Band gap, density and volume per atom of crystals that contain gallium

The band gap, density and volume per atom of 13 crystals that contain gallium were computed at the r2SCAN level with VASP 6.6.1. The table below collects the results. The mean atomic mass required no calculation. It was determined from the formula of each crystal.

| crystal | band gap (eV) | density (g/cm³) | mean atomic mass (u) | volume per atom (Å³) |
|---|---|---|---|---|
| AlGaIn2N4 (Aem2) | 1.31 | 6.08 | 47.80 | 13.059 |
| Sc3GaN4 (P-43m) | 2.40 | 3.93 | 32.58 | 13.768 |
| GaIr (R-3m) | 0.00 | 15.15 | 130.97 | 14.356 |
| ZrGa5Co (P4/mmm) | 0.00 | 7.46 | 71.25 | 15.852 |
| GaInBAs3 (Imm2) | 0.29 | 5.48 | 70.02 | 21.215 |
| Ca3Ga8 (Immm) | 0.00 | 4.82 | 61.64 | 21.235 |
| GaHg3N (Pm-3m) | 0.00 | 10.49 | 137.10 | 21.704 |
| Ga4Te3S3 (Immm) | 0.00 | 5.64 | 75.79 | 22.302 |
| AlGaCdS4 (I-4) | 2.99 | 3.52 | 48.19 | 22.723 |
| Ga4SbAsP2 (Cm) | 0.45 | 4.88 | 67.19 | 22.862 |
| GaHg3 (P6_3/mmc) | 0.00 | 11.54 | 167.87 | 24.151 |
| GaIn5SbAs5 (P3m1) | 0.00 | 5.52 | 95.02 | 28.571 |
| AlGa5Sb6 (P3m1) | 0.48 | 5.29 | 92.18 | 28.960 |

Of all entries, the density of GaIr was highest (15.15 g/cm³), and that of AlGaCdS4 was lowest (3.52 g/cm³). As a tendency, the mean atomic mass was higher for crystals with a higher density.

Against this tendency, the mean atomic mass of AlGaIn2N4 (47.80 u) was lower than that of AlGa5Sb6 (92.18 u), even though its density was higher (6.08 g/cm³ against 5.29 g/cm³). The lower density of AlGa5Sb6 compared with AlGaIn2N4, despite its heavier atoms, came from its larger volume per atom: 28.960 Å³ against 13.059 Å³. ZrGa5Co also departed from the tendency when compared with GaIn5SbAs5. Its density was higher (7.46 g/cm³ against 5.52 g/cm³), but its mean atomic mass was lower (71.25 u against 95.02 u). GaIn5SbAs5 had heavier atoms than ZrGa5Co, yet it was less dense. The reason was the volume per atom, which was 28.571 Å³ for GaIn5SbAs5 and 15.852 Å³ for ZrGa5Co.